### Results for crystals of three elements: band gap on the k-point mesh and maximum atomic spin moment

This table holds the calculated band gap on the k-point mesh and maximum atomic spin moment of 10 crystals of three elements. The calculations were done in VASP at the r2SCAN level. Before these calculations, all structures were relaxed with PBE+U. Gaps under 0.1 eV are given as zero. Unlike the other columns, the mean atomic mass is simply worked out from the formula.

<table>
<tr><th>crystal</th><th>structure</th><th>mean atomic mass (u)</th><th>gap on the k-point mesh (eV)</th><th>max. spin moment of an atom (μB)</th></tr>
<tr><td>V4Pt3O13</td><td>R3m</td><td>49.85</td><td>0.00</td><td>1.53</td></tr>
<tr><td>Na2NiF4</td><td>Pbam</td><td>25.81</td><td>3.15</td><td>1.76</td></tr>
<tr><td>V3NO7</td><td>R3m</td><td>25.35</td><td>0.55</td><td>1.88</td></tr>
<tr><td>Li2Cr3O7</td><td>P2_1/m</td><td>23.49</td><td>0.00</td><td>2.19</td></tr>
<tr><td>Na2MnF6</td><td>P-3m1</td><td>23.88</td><td>3.09</td><td>2.83</td></tr>
<tr><td>RbCr4F13</td><td>I-4</td><td>30.02</td><td>1.69</td><td>2.86</td></tr>
<tr><td>Lu2FeO4</td><td>Cmce</td><td>67.11</td><td>0.56</td><td>3.54</td></tr>
<tr><td>Na4Mn2O5</td><td>Fddd</td><td>25.62</td><td>1.76</td><td>3.58</td></tr>
<tr><td>CrFeF5</td><td>P-1</td><td>28.98</td><td>0.61</td><td>3.72</td></tr>
<tr><td>MnRu2O6</td><td>R-3m</td><td>39.23</td><td>0.00</td><td>4.58</td></tr>
</table>

Compare V3NO7 and Lu2FeO4: with a band gap on the k-point mesh of 0.55 eV and 0.56 eV, they are very close, yet the mean atomic mass is 25.35 u for one and 67.11 u for the other. There is no clear connection between the band gap on the k-point mesh and the mean atomic mass of these crystals. The 3 crystals that contain sodium have a mean band gap on the k-point mesh of 2.67 eV, while the others average 0.49 eV.